In the table, 14 crystals of space group C2/m are given with their band gap, longitudinal speed of sound and transverse speed of sound, which were obtained from r2SCAN calculations in VASP 6.6.1.

\begin{tabular}{lrrr}
\hline
crystal & band gap (eV) & longitudinal speed of sound (km/s) & transverse speed of sound (km/s) \\
\hline
MgVO2 & 1.6 & 8.639 & 5.16 \\
MgVS2 & 1.2 & 6.952 & 4.12 \\
GeO2 & 3.0 & 7.460 & 4.10 \\
AlNi & 0.0 & 6.833 & 3.72 \\
SiGe2 & 0.7 & 6.080 & 3.70 \\
Y2C3N6 & 2.8 & 6.981 & 3.64 \\
Al3Cu & 0.0 & 6.372 & 3.34 \\
MgVSe2 & 1.1 & 5.275 & 3.10 \\
NbW4Mo & 0.0 & 5.504 & 2.98 \\
MgS2 & 1.4 & 6.199 & 2.96 \\
NbCuO3 & 1.3 & 4.301 & 2.34 \\
TaPt5 & 0.0 & 4.433 & 2.18 \\
AgNbO3 & 2.1 & 4.099 & 1.98 \\
K4NiPdAs4 & 0.6 & 3.312 & 1.87 \\
\hline
\end{tabular}

- Among the listed crystals, the longitudinal speed of sound is highest for MgVO2, at 8.639 km/s, and lowest for K4NiPdAs4, at 3.312 km/s.
- In general, the longitudinal speed of sound is higher where the transverse speed of sound is higher.
- This does not hold for every pair. AlNi has a higher transverse speed of sound than Y2C3N6 (3.72 km/s against 3.64 km/s), but a lower longitudinal speed of sound (6.833 km/s against 6.981 km/s).
- For SiGe2 and Al3Cu, too, the tendency does not hold. The transverse speed of sound of SiGe2 is higher (3.70 km/s against 3.34 km/s), but a longitudinal speed of sound of 6.080 km/s is calculated for SiGe2, which is lower than the 6.372 km/s obtained for Al3Cu.
- The mean longitudinal speed of sound is 4.635 km/s for the 3 crystals that contain niobium and 6.231 km/s for all others.